Computed effective electron mass and minimum direct gap for crystals that contain niobium

We computed the effective electron mass and minimum direct gap of 18 crystals that contain niobium at the r2SCAN level in VASP 6.6.1, and the table gathers the values. Structural relaxation was carried out separately, with PBE, ahead of these calculations. The mean atomic mass in the table is not a calculated quantity. It follows directly from the chemical formula.

```
crystal     structure  electron mass (mₑ)  minimum direct gap (eV)  mean atomic mass (u)
NbPb2SbO6        Amm2                 0.8                    1.800                  72.5
NbGaO4           Cmmm                 0.6                    1.978                  37.8
NbPb2BiO6        Pmm2                 0.6                    2.160                  81.2
CsLaNb2O7      P4/mmm                 0.5                    2.316                  51.8
Ba2NbBiO6       Fm-3m                 1.1                    2.592                  67.3
K2TaNbO6          R3m                 0.6                    2.701                  44.8
TaNbO5           P2/m                 1.5                    3.045                  50.6
Na3NbO8         I-42m                 2.6                    3.267                  24.2
LaNbO4         Pmc2_1                 1.9                    3.288                  49.3
K3NbO8          I-42m                 2.7                    3.392                  28.2
Rb3NbO8         I-42m                 2.5                    3.419                  39.8
Cs3NbO8         I-42m                 2.2                    3.460                  51.6
TaNbAl2O8          Cm                 2.8                    3.510                  38.0
YNbO4            P2_1                 2.0                    3.517                  41.0
NaLiTaNbO6         R3                 1.4                    3.641                  40.0
Li2NbPO6           R3                 1.7                    3.643                  23.4
CsNbO3            R3m                 1.6                    4.085                  54.8
Mg4NbAlO8         I-4                 5.1                    4.112                  24.7
```

Of all the entries, Mg4NbAlO8 reaches the largest effective electron mass (5.1 mₑ), while CsLaNb2O7 has the smallest effective electron mass (0.5 mₑ). On the whole, the effective electron mass rises with the minimum direct gap. One exception is given by NaLiTaNbO6 and Na3NbO8: the minimum direct gap is larger for NaLiTaNbO6 (3.641 eV) than for Na3NbO8 (3.267 eV), while the effective electron mass is smaller for NaLiTaNbO6 (1.4 mₑ) than for Na3NbO8 (2.6 mₑ).